Below are 9 films that contain selenium. For each one the ionisation energy, band gap and electron affinity were calculated with vdW-DF-cx, using SIESTA. All structures were first relaxed. This was done with PBEsol.

| crystal | crystal structure | film | ionisation energy (eV) | band gap (eV) | electron affinity (eV) |
|---|---|---|---|---|---|
| MgZnSe2(10-10) | P6_3mc | 10.6 Å | 6.2 | 1.6 | 4.565 |
| Zn4CdSe5(100) | I-4m2 | 6.1 Å | 5.5 | 2.0 | 3.527 |
| Zn3Hg2SeS4(010) | Imm2 | 7.9 Å | 5.4 | 1.2 | 4.165 |
| GaAgTeSe(010) | Cc | 12.9 Å | 5.3 | 1.2 | 4.037 |
| CdPbSeS(11-20) | R3m | 6.1 Å | 5.1 | 2.1 | 3.034 |
| SnPbSeS(11-20) | R3m | 4.2 Å | 4.6 | 1.3 | 3.285 |
| SnPb4Se5(110) | I4/mmm | 12.1 Å | 4.2 | 0.8 | 3.462 |
| CsGaSe3(010) | P2_1/c | 19.2 Å | 4.1 | 1.9 | 2.217 |
| LiAgSe(100) | P2_1 | 4.1 Å | 4.1 | 1.5 | 2.567 |

Sort the crystals by ionisation energy. The electron affinity then mostly grows as well. So a higher ionisation energy tends to mean a larger electron affinity. CdPbSeS(11-20) has a higher ionisation energy than SnPb4Se5(110) (5.1 eV against 4.2 eV). Yet its electron affinity is smaller: 3.034 eV against 3.462 eV. On average, the electron affinity is 4.086 eV for the crystals that contain zinc, of which there are 3. It is 3.100 eV for the rest.